Computed degree of spin polarisation near the Fermi level, maximum atomic spin moment and density of states near the Fermi level for a set of crystals that contain iron

In this example, 8 crystals that contain iron are compared. Their degree of spin polarisation near the Fermi level, maximum atomic spin moment and density of states near the Fermi level were calculated with r2SCAN, using VASP. A different method, PBEsol, had been used to relax the crystal structures before these calculations were made. No calculation is needed for the mean atomic mass, since it follows from the formula of each crystal.

```
crystal                    degree of spin polarisation (%)  max. spin moment of an atom (μB)  DOS within 0.2 eV of the Fermi level (states/eV per atom)  mean atomic mass (u)
Cd2Fe3Co3C2 (P4mm)                                      56                             2.352                                                       0.70                  59.3
Fe3Co3Pb2C2 (P-4m2)                                     35                             2.188                                                       0.59                  78.3
MnFeGe4 (I422)                                          16                             2.293                                                       0.39                  66.9
NdFeS3 (cubic perovskite)                               50                             3.065                                                       1.76                  59.3
Ca2FeCuO4 (P4/mmm)                                       7                             3.332                                                       0.13                  32.9
PrFeS3 (cubic perovskite)                               58                             2.791                                                       1.99                  58.6
Fe4N (P-43m)                                            61                             2.423                                                       0.77                  47.5
Fe2Pd3Pt3 (P4mm)                                        40                             3.500                                                       0.67                 127.0
```

A higher degree of spin polarisation near the Fermi level mostly goes with a higher density of states near the Fermi level in this table, but not in every case. An exception to this tendency is formed by Cd2Fe3Co3C2 and NdFeS3. The degree of spin polarisation near the Fermi level of Cd2Fe3Co3C2 is higher (56 % against 50 %), yet its density of states near the Fermi level (0.70 states/eV per atom) is lower than that of NdFeS3 (1.76 states/eV per atom).